Calculated with PET-OMat-S+D3(BJ) in UPET 0.3.1, the energy above the bulk and mean nearest-neighbour distance of 11 single layers are collected in the table below.

```
crystal      energy above the bulk (J/m²)  mean nearest-neighbour distance (Å)
YSbI6                                 0.2                                 3.02
ScSbTe2Se                             0.4                                 2.88
BiSbSe3                               0.4                                 2.86
ScAsTeSe2                             0.6                                 2.72
TaIrTe4                               0.6                                 2.71
YInTe2Cl2                             0.2                                 2.67
GaIn5Te2Se4                           0.3                                 2.67
HfSn2SeS5                             0.3                                 2.57
HfSn3S8                               0.3                                 2.57
GaSe                                  0.3                                 2.46
GaAsP2                                0.7                                 2.33
```

In this table, the mean nearest-neighbour distance and the energy above the bulk show no clear relation. Among these crystals, YSbI6 has the largest mean nearest-neighbour distance, at 3.02 Å, while GaAsP2 has the smallest, at 2.33 Å.